Calculated transverse speed of sound, refractive index, static permittivity and Poisson's ratio of crystals that contain tellurium

Below are 6 crystals that contain tellurium with their transverse speed of sound, refractive index, static permittivity and Poisson's ratio, as calculated in VASP 6.6.1 with PBEsol.

```
crystal             transverse speed of sound (km/s)  long-wavelength refractive index  static relative permittivity  Poisson's ratio
Mg3CdTeSeS2 (Pmm2)                             2.054                               2.3                          8.03            0.362
Mg3Zn2CdTe6 (Cm)                               1.769                               2.7                          9.78            0.339
CaAgTeF (P4/nmm)                               2.081                               2.7                         17.04            0.309
MgZn5Te6 (Pmm2)                                1.974                               2.9                         10.97            0.308
LiYTe2 (R-3m)                                  2.045                               3.0                         19.90            0.247
NbCu3Te4 (P-43m)                               1.913                               3.3                         11.11            0.229
```

Mg3CdTeSeS2 comes out with the highest Poisson's ratio, at 0.362, while NbCu3Te4 has the lowest Poisson's ratio, at 0.229. On the whole, the Poisson's ratio and the refractive index move in opposite directions: a higher Poisson's ratio tends to come with a lower refractive index.

A word of caution: some of these crystals exist only on paper, and calculations of this kind can't tell us which ones can be made.